**Calculated transverse speed of sound, minimum optical phonon frequency, bulk modulus and Poisson's ratio of crystals of space group C2/m**

For this exercise we took 8 crystals of space group C2/m and calculated their transverse speed of sound, minimum optical phonon frequency, bulk modulus and Poisson's ratio with PET-OMAD-S, using UPET. The results are in the table.

| crystal | transverse speed of sound (km/s) | min. optical phonon at Γ (cm⁻¹) | bulk modulus (GPa) | Poisson's ratio |
|---|---|---|---|---|
| Zr2Hf3N5 | 3.6 | 104 | 255.7 | 0.2606 |
| Hf8C3N3 | 3.0 | 86 | 204.5 | 0.2521 |
| VMoSi4 | 5.2 | 222 | 188.0 | 0.1874 |
| Zr3Ti2VC6 | 5.2 | 183 | 242.3 | 0.2242 |
| YSc2N3 | 5.3 | 145 | 187.8 | 0.1984 |
| Hf3Ti2WN6 | 3.5 | -93 | 282.4 | 0.2809 |
| Cd2Pb3Te5 | 1.5 | 32 | 44.5 | 0.3166 |
| Ta2Nb2VN5 | 3.3 | -151 | 301.5 | 0.3292 |

As a rule, a higher Poisson's ratio went along with a lower transverse speed of sound in this table. The rule was a tendency, and it had exceptions. Not all crystals followed this. Compared with Hf8C3N3, Hf3Ti2WN6 had a higher Poisson's ratio, 0.2809 against 0.2521, and still a higher transverse speed of sound, 3.5 km/s against 3.0 km/s.

Some frequencies in the table came out negative. By convention, these represented imaginary frequencies, which meant the structure could not remain stable as it was.